Calculated formation energy, longitudinal speed of sound and bulk modulus of crystals that contain manganese

This table contains 11 crystals that contain manganese. Their formation energy, longitudinal speed of sound and bulk modulus were computed with PET-OMat-S in UPET.

| crystal | structure | formation energy (eV/atom) | longitudinal speed of sound (km/s) | bulk modulus (GPa) |
|---|---|---|---|---|
| SrMnBiAs | I4/mmm | -0.4810 | 2.60 | 16.13 |
| Mn2HgTe3 | Imm2 | -0.1218 | 3.00 | 34.69 |
| MnCuTe2 | P-3m1 | -0.0905 | 3.20 | 56.92 |
| MnFe3Pd2Pt2 | P4mm | -0.1709 | 4.55 | 155.41 |
| Sr2MnS4 | I4/mmm | -1.3391 | 4.68 | 53.73 |
| TiMnCo4Sn2 | P4/mmm | -0.2441 | 5.46 | 156.06 |
| MnFe7 | Cmmm | 0.0171 | 5.52 | 140.66 |
| Mn4FeRh7Si4 | P-43m | -0.5461 | 5.75 | 209.51 |
| MnFeCoNi9 | P4mm | -0.0654 | 5.85 | 175.35 |
| MnCr3AlGa | P4mm | -0.1125 | 6.41 | 152.65 |
| MnIrB4 | Pmm2 | -0.2614 | 7.12 | 276.74 |

Among the crystals listed, MnIrB4 has the highest bulk modulus, at 276.74 GPa, and SrMnBiAs the lowest, at 16.13 GPa. In most cases, the longitudinal speed of sound is higher where the bulk modulus is higher.

One departure is seen for MnFe3Pd2Pt2, whose bulk modulus of 155.41 GPa is higher than the 140.66 GPa of MnFe7, while its longitudinal speed of sound of 4.55 km/s is lower than the 5.52 km/s of MnFe7. MnFe3Pd2Pt2 and MnCr3AlGa have nearly the same bulk modulus (155.41 GPa and 152.65 GPa), but clearly different values of longitudinal speed of sound (4.55 km/s and 6.41 km/s).